## Calculated band gap and formation energy for crystals that contain oxygen

The values in the following table are the band gap and formation energy of 11 crystals that contain oxygen. I obtained them from PBE calculations carried out in VASP.

```
crystal             band gap (eV)  formation energy (eV/atom)
GaCuO2 (Cmmm)                 0.0                     -1.1120
CaMnSnO4 (Imma)               0.0                     -1.9602
TaOsAs2O8 (I-4)               0.0                     -1.2362
BaMn2CdO6 (P-6m2)             0.0                     -1.7093
Ca2NbMnO6 (P4/mmm)            0.0                     -2.6152
Zr11VO24 (Pmm2)               0.3                     -3.3143
Mg4HgO5 (R-3m)                1.2                     -2.1565
ZrTiO4 (P4/mmm)               1.3                     -3.0387
LiSn2SbO6 (R3)                1.4                     -1.5314
Li8GePbO8 (Amm2)              1.9                     -1.8167
GePbB2O6 (R-3)                3.6                     -1.9526
```

Between formation energy and band gap there is no evident link in these data. Taking only the 3 crystals that contain manganese, I get a mean band gap of 0.0 eV. For the rest the mean is 1.2 eV. CaMnSnO4 and GePbB2O6 have nearly the same formation energy, -1.9602 eV/atom and -1.9526 eV/atom, but clearly different band gaps: 0.0 eV and 3.6 eV.